**Electron affinity and mean nearest-neighbour distance of selected films with (100) faces**

The following table summarizes calculated electron affinity and mean nearest-neighbour distance for 12 films with (100) faces. The calculations employed PBEsol as implemented in the unnamed plane-wave code.

```
crystal           crystal structure                     film  electron affinity (eV)  mean nearest-neighbour distance (Å)
SrCaO4(100)                    I422                    4.9 Å                     1.7                               1.7917
Ba2Cu2O3(100)                     –  13 Å, Ba at the surface                     1.7                               1.9705
PbClF(100)                   P4/nmm                   10.2 Å                     2.9                               2.5890
Sr2ZnAsP(100)                Cmc2_1                    6.3 Å                     3.3                               2.6187
SrS3(100)                      Aea2                   13.5 Å                     3.5                               2.2938
ThHfAg2P2O2(100)                  –   8 Å, Hf at the surface                     3.8                               2.3199
Mg2InCuS4(100)                I-42m                   11.2 Å                     3.9                               2.3595
ZrO2(100)                    P2_1/c                    5.1 Å                     4.0                               2.0007
In2CuAgS4(100)                  I-4                    8.4 Å                     4.3                               2.3170
Ag2SnSeS2(100)               Cmc2_1                   12.2 Å                     4.5                               2.4259
PbSe2(100)                   I4/mcm                   12.8 Å                     4.6                               2.6141
TiO2(100)                  P4_2/mnm                    9.2 Å                     5.2                               1.8428
```

The mean nearest-neighbour distance ranges from 1.7917 Å for SrCaO4(100) to 2.6187 Å for Sr2ZnAsP(100). Within this table, no clear relation between the mean nearest-neighbour distance and the electron affinity is apparent. PbClF(100) and PbSe2(100) are almost identical in mean nearest-neighbour distance, with 2.5890 Å and 2.6141 Å, but differ markedly in electron affinity: 2.9 eV against 4.6 eV.